Crystals that contain sulfur, calculated elastic constant C11 and density

This table holds calculated values of the elastic constant C11 and density for 10 crystals that contain sulfur. All calculations used SevenNet-0 and were run in SevenNet 0.13.0.

| crystal | C11 (GPa) | density (g/cm³) |
|---|---|---|
| Ce2TeS2 (P-3m1) | 75.8 | 5.419 |
| ZnCd3S4 (P-43m) | 69.3 | 4.471 |
| Cd2TeS (P3m1) | 51.8 | 5.130 |
| ScFeS3 (cubic perovskite) | 184.1 | 4.006 |
| Li2CdSnS4 (I-42m) | 49.9 | 3.328 |
| HgS (zinc blende) | 50.9 | 7.117 |
| Zn4Se3S (P-43m) | 80.1 | 4.838 |
| Ni3SnPbS2 (R-3m) | 91.9 | 7.736 |
| NaNiCuS2 (P3m1) | 93.3 | 4.145 |
| CdSiCS (P3m1) | 185.5 | 4.787 |

For these crystals, knowing the density tells you little about the elastic constant C11.